### Crystals that contain bismuth and their calculated bulk modulus, mean nearest-neighbour distance and band gap

Calculations with PW91 in SIESTA provide the bulk modulus, mean nearest-neighbour distance and band gap of the 8 crystals that contain bismuth compiled below.

```json
[
  {"crystal": "KBiTe2", "structure": "R-3m", "bulk modulus (GPa)": 28.7, "mean nearest-neighbour distance (Å)": 3.28, "band gap (eV)": 1.1},
  {"crystal": "TlBiTe2", "structure": "R-3m", "bulk modulus (GPa)": 30.3, "mean nearest-neighbour distance (Å)": 3.26, "band gap (eV)": 0.5},
  {"crystal": "NaBiTe2", "structure": "R-3m", "bulk modulus (GPa)": 31.3, "mean nearest-neighbour distance (Å)": 3.21, "band gap (eV)": 1.1},
  {"crystal": "AlInBi2", "structure": "Amm2", "bulk modulus (GPa)": 42.7, "mean nearest-neighbour distance (Å)": 3.09, "band gap (eV)": 0.0},
  {"crystal": "Au5Bi", "structure": "R32", "bulk modulus (GPa)": 128.2, "mean nearest-neighbour distance (Å)": 2.95, "band gap (eV)": 0.0},
  {"crystal": "Li3Bi", "structure": "Fm-3m", "bulk modulus (GPa)": 29.0, "mean nearest-neighbour distance (Å)": 2.92, "band gap (eV)": 0.4},
  {"crystal": "Y4AlPd4Bi", "structure": "P4/m", "bulk modulus (GPa)": 84.6, "mean nearest-neighbour distance (Å)": 2.85, "band gap (eV)": 0.0},
  {"crystal": "AlIn3BiAs3", "structure": "Amm2", "bulk modulus (GPa)": 45.6, "mean nearest-neighbour distance (Å)": 2.67, "band gap (eV)": 0.0}
]
```

A higher bulk modulus generally goes with a smaller band gap in this set. Comparing NaBiTe2 with Li3Bi gives a counterexample. The bulk modulus of NaBiTe2 (31.3 GPa) exceeds that of Li3Bi (29.0 GPa), while the band gap of NaBiTe2 (1.1 eV) is larger than that of Li3Bi (0.4 eV).